Crystals of space group I-4: density and mean nearest-neighbour distance

Below you find the density and mean nearest-neighbour distance of 8 crystals of space group I-4. None of these values were measured. They were calculated with PET-OMAD-S in UPET. The column with the mean atomic mass needs no calculation. You can get it from the formula alone. Calculations like these cannot tell us whether every one of these crystals can be made. Some of them exist only on paper.

| crystal | density (g/cm³) | mean nearest-neighbour distance (Å) | mean atomic mass (u) |
|---|---|---|---|
| AgAuHgSiSe4 | 7.05 | 2.43 | 106.2 |
| Zr2HfTiO8 | 6.86 | 1.97 | 44.7 |
| Ga2HgSe4 | 6.15 | 2.46 | 93.7 |
| GaCuI4 | 5.04 | 2.58 | 106.8 |
| GaPO4 | 3.02 | 1.59 | 27.4 |
| BPO4 | 2.73 | 1.48 | 17.6 |
| Li2AlBS4 | 2.18 | 2.10 | 22.5 |
| AlPO4 | 2.14 | 1.57 | 20.3 |

A pattern appears when we sort by mean nearest-neighbour distance. As the mean nearest-neighbour distance becomes larger, the mean atomic mass mostly becomes higher. Some crystals may break the pattern. The trend has exceptions, and Ga2HgSe4 and AgAuHgSiSe4 are one example. Ga2HgSe4 has a larger mean nearest-neighbour distance than AgAuHgSiSe4 (2.46 Å versus 2.43 Å). Still, the mean atomic mass of Ga2HgSe4 is lower (93.7 u versus 106.2 u). Consider BPO4 1.48 Å, AlPO4 1.57 Å, GaPO4 1.59 Å. From one crystal to the next, one element is replaced by the next heavier one in its group. Each time, the mean nearest-neighbour distance increases. The mean nearest-neighbour distance is largest for GaCuI4. Its value is 2.58 Å. The mean nearest-neighbour distance is smallest for BPO4. Its value is 1.48 Å.